Computed maximum atomic spin moment and maximum gap near the Fermi level of selected point defects in crystals that contain arsenic

The following table summarises the maximum atomic spin moment and maximum gap near the Fermi level of 6 point defects in crystals that contain arsenic, each calculated with PBEsol as implemented in CP2K. The crystal structures used here had been relaxed beforehand with r2SCAN.

```
crystal    crystal structure                               defect  max. spin moment of an atom (μB)  max. gap near the Fermi level (eV)
MgSiAs2O8               Amm2     H interstitial, cell of 25 atoms                              0.39                               0.837
AlAs             zinc blende           Fe-doped, cell of 54 atoms                              3.78                               0.214
Al5As2P3               I-4m2         As vacancy, cell of 49 atoms                              0.19                               0.687
Ba2ZnAsN              P2_1/m     N interstitial, cell of 31 atoms                              0.40                               0.249
Sr3AsBr3               Pm-3m  Br-on-As antisite, cell of 28 atoms                              0.00                               1.666
K3Ag3As2                R-3m           Si-doped, cell of 32 atoms                              0.45                               0.818
```

The maximum gap near the Fermi level is largest for the Br-on-As antisite in Sr3AsBr3 (1.666 eV) and smallest for Fe-doped AlAs (0.214 eV). Looking down the table, one sees that the maximum atomic spin moment mostly runs opposite to the maximum gap near the Fermi level: crystals with a larger maximum gap near the Fermi level usually have a smaller maximum atomic spin moment. A comparison of the H interstitial in MgSiAs2O8 with the As vacancy in Al5As2P3 runs against this tendency: the H interstitial in MgSiAs2O8 has a larger maximum gap near the Fermi level (0.837 eV against 0.687 eV), and yet its maximum atomic spin moment, 0.39 μB, is larger than the 0.19 μB of the As vacancy in Al5As2P3.